### Computed maximum zone-centre phonon frequency without LO shift and minimum optical phonon frequency for crystals of space group I4/mmm

I computed the maximum zone-centre phonon frequency without LO shift and minimum optical phonon frequency for 8 crystals of space group I4/mmm with PET-OMat-S, using UPET, and collect the results in the following table.

| crystal | max. phonon at Γ, no LO shift (cm⁻¹) | min. optical phonon at Γ (cm⁻¹) |
|---|---|---|
| AgPdSn | 176.9 | 56 |
| Ti2NiSi6 | 375.0 | 133 |
| AlSn2 | 188.0 | 44 |
| NbGe3 | 175.2 | −73 |
| Al3Cu | 329.3 | 123 |
| Al2Co | 432.2 | 219 |
| VSi3 | 316.0 | 71 |
| Sc3In2N5 | 606.0 | 103 |

Crystals with a higher minimum optical phonon frequency mostly have a higher maximum zone-centre phonon frequency without LO shift as well. One counterexample is Ti2NiSi6 compared with Sc3In2N5. Its minimum optical phonon frequency is higher (133 cm⁻¹ versus 103 cm⁻¹), while its maximum zone-centre phonon frequency without LO shift is lower (375.0 cm⁻¹ versus 606.0 cm⁻¹). I find the highest minimum optical phonon frequency for Al2Co (219 cm⁻¹) and the lowest for NbGe3 (−73 cm⁻¹).

I should point out how to read the minus sign in the phonon table. A negative frequency there marks an imaginary one, which tells us that this form of the structure is not stable.